For 8 films with (0001) faces, I ran WC calculations in Quantum ESPRESSO 7.5 and collected the work function and density of states near the Fermi level in the table below. The crystal structures were relaxed with PBE beforehand, and these calculations use those geometries.

| crystal | crystal structure | film | work function (eV) | DOS within 0.2 eV of the Fermi level (states/eV per atom) |
|---|---|---|---|---|
| Ti(0001) | – | 9 Å, Ti at the surface | 4.51 | 1.730 |
| TiNb(0001) | – | 9 Å, Nb at the surface | 4.90 | 1.880 |
| Ag(0001) | hcp | 9.7 Å | 4.59 | 0.310 |
| Sc3Cd(0001) | P6_3/mmc | 10.4 Å | 3.74 | 1.842 |
| Hf(0001) | hcp | 12.6 Å | 4.49 | 1.140 |
| TiAg(0001) | – | 9 Å, Ag at the surface | 3.93 | 1.081 |
| In(0001) | R-3m | 9.8 Å | 4.03 | 0.516 |
| TiTa(0001) | – | 9 Å, Ta at the surface | 5.00 | 1.790 |

There is no clear trend between the density of states near the Fermi level and the work function here.